## Crystals of space group I2_12_12_1: band gaps

Here are calculated band gaps for 9 crystals of space group I2_12_12_1. The calculations were done with r2SCAN+D3(BJ) in VASP 6.6.1. Structure relaxation was done earlier with r2SCAN, and I kept those structures here. The mean atomic mass needs no calculation and follows directly from each formula. Whether these crystals can all be made is outside what the calculations show, and a few of them exist only on paper.

```
crystal   band gap (eV)  mean atomic mass (u)
CdSnBiSb           0.00                 140.5
ZnSnSbAs           0.00                  95.2
BePbTeC            0.00                  89.0
MgPbAsP            0.46                  84.4
CdSnAsP            0.36                  84.3
BeSnTeC            0.00                  66.8
MgSnAsP            1.36                  62.2
MgGeAsP            1.59                  50.7
MgSiAsP            1.56                  39.6
```

- As a rule, the larger the band gap, the lower the mean atomic mass, although the trend is not strict.
- One case against the trend: for MgPbAsP the band gap is 0.46 eV and the mean atomic mass is 84.4 u, for BeSnTeC the band gap is 0.00 eV and the mean atomic mass is 66.8 u. The larger band gap here comes with the higher mean atomic mass.
- Averaged over the 4 crystals that contain magnesium, the band gap is 1.24 eV, against 0.07 eV for the rest.